# Crystals of four elements, calculated minimum direct gap and effective hole mass

Given below: minimum direct gap and effective hole mass of 8 crystals of four elements. All values were calculated with PW91, using FLEUR. Structures: relaxed with PBE before these calculations.

| crystal | minimum direct gap (eV) | hole mass (mₑ) |
|---|---|---|
| AlGa2As2P (P3m1) | 0.74 | 0.14 |
| CdSnSeS (Pmm2) | 1.02 | 0.71 |
| Y2ScInN4 (C2/m) | 1.46 | 0.65 |
| Sc2Al3In3N8 (Cmm2) | 1.56 | 0.85 |
| YSc2InN4 (R3m) | 1.58 | 0.42 |
| ScBiSeO2 (I4mm) | 1.89 | 0.47 |
| SrLi4Te2Br2 (P4/mmm) | 2.38 | 1.28 |
| Cs2LaTlCl6 (Fm-3m) | 3.88 | 0.63 |

Of all entries, Cs2LaTlCl6 has the largest minimum direct gap and AlGa2As2P the smallest: 3.88 eV and 0.74 eV. No clear link between minimum direct gap and effective hole mass is visible here.